# Sheets that contain molybdenum: electron affinity and ionisation energy

Each row holds one of 13 sheets that contain molybdenum, with its electron affinity and ionisation energy as calculated by HSE06@PBE in GPAW 26.7.0. We take the crystal structures from relaxations carried out with PBE+D3(BJ).

```
crystal,form,electron affinity (eV),ionisation energy (eV)
WMoTe4,2 layers,3.4,4.8
WMoSe4,3 layers,3.6,5.0
MoTeSe,single layer,3.3,5.1
MoTeS,single layer,3.6,5.2
WMoS4,3 layers,3.8,5.4
WMo2Se4S2,single layer,3.3,5.5
MoS2,2 layers,3.9,5.6
Mo2SeS3,single layer,3.6,5.9
W2MoS6,single layer,3.5,6.0
WMoO4,single layer,5.0,6.9
CdMoTeO6,single layer,4.3,8.9
Ta2Mo2O11,2 layers,5.4,9.8
ZrMo2O8,single layer,4.9,10.0
```

The data show a tendency for the electron affinity to follow the ionisation energy, so crystals with a higher ionisation energy mostly show a larger electron affinity. WMo2Se4S2 breaks the pattern relative to WMoSe4. Its ionisation energy is higher (5.5 eV against 5.0 eV), while its electron affinity is smaller (3.3 eV against 3.6 eV). The ionisation energy of W2MoS6 (6.0 eV) is higher than that of WMoS4 (5.4 eV), and still the electron affinity of W2MoS6, 3.5 eV, is smaller than the 3.8 eV of WMoS4. This pair also runs against the tendency. The mean electron affinity is 4.9 eV among the 4 crystals that contain oxygen and 3.6 eV among the others.